Results for crystals of space group P6_3/mmc: volume per atom and density

Calculations were carried out with VASP at the BLYP level for 19 crystals of space group P6_3/mmc. The volume per atom and density obtained are listed below. The mean atomic mass was determined from the formula of each crystal, not from the calculations.

<table>
<tr><th>crystal</th><th>volume per atom (Å³)</th><th>density (g/cm³)</th><th>mean atomic mass (u)</th></tr>
<tr><td>Li</td><td>19.9</td><td>0.58</td><td>6.94</td></tr>
<tr><td>K</td><td>76.2</td><td>0.85</td><td>39.10</td></tr>
<tr><td>Na</td><td>37.3</td><td>1.02</td><td>22.99</td></tr>
<tr><td>Rb</td><td>95.6</td><td>1.48</td><td>85.47</td></tr>
<tr><td>Ca</td><td>42.8</td><td>1.55</td><td>40.08</td></tr>
<tr><td>Mg</td><td>23.6</td><td>1.71</td><td>24.30</td></tr>
<tr><td>Sr</td><td>56.5</td><td>2.58</td><td>87.62</td></tr>
<tr><td>Sc</td><td>25.1</td><td>2.98</td><td>44.96</td></tr>
<tr><td>RbNiCl3</td><td>27.9</td><td>2.98</td><td>50.10</td></tr>
<tr><td>Ba</td><td>67.7</td><td>3.37</td><td>137.33</td></tr>
<tr><td>Y</td><td>33.4</td><td>4.42</td><td>88.91</td></tr>
<tr><td>Ti</td><td>17.9</td><td>4.44</td><td>47.87</td></tr>
<tr><td>Te</td><td>36.2</td><td>5.86</td><td>127.60</td></tr>
<tr><td>Mn</td><td>11.1</td><td>8.21</td><td>54.94</td></tr>
<tr><td>Ag</td><td>19.3</td><td>9.27</td><td>107.87</td></tr>
<tr><td>Pb</td><td>34.8</td><td>9.88</td><td>207.20</td></tr>
<tr><td>Bi</td><td>34.5</td><td>10.06</td><td>208.98</td></tr>
<tr><td>Rh</td><td>14.9</td><td>11.46</td><td>102.91</td></tr>
<tr><td>W</td><td>17.2</td><td>17.77</td><td>183.84</td></tr>
</table>

A tendency is observed for the density to be higher where the mean atomic mass is higher. Rb goes against this: its mean atomic mass is higher than that of Sc (85.47 u against 44.96 u), yet its density is lower (1.48 g/cm³ against 2.98 g/cm³). The lower density of Rb compared with Sc is obtained despite its heavier atoms. The reason is the volume per atom, which is 95.6 Å³ for Rb and 25.1 Å³ for Sc. Density being mean atomic mass over volume per atom, the difference in volume decides the result. An exception is likewise recorded for Sr relative to Ti. The higher mean atomic mass belongs to Sr, at 87.62 u against 47.87 u, yet a density of 2.58 g/cm³ is obtained for Sr, which is lower than the 4.44 g/cm³ of Ti. Heavier atoms and a lower density are both found for Sr relative to Ti. The explanation lies in the room the atoms take up: a volume per atom of 56.5 Å³ is obtained for Sr, compared with 17.9 Å³ for Ti. With density given by mean atomic mass over volume per atom, the volume difference determines the order. The extremes of the density are given by W with 17.77 g/cm³ at the upper end and by Li with 0.58 g/cm³ at the lower end.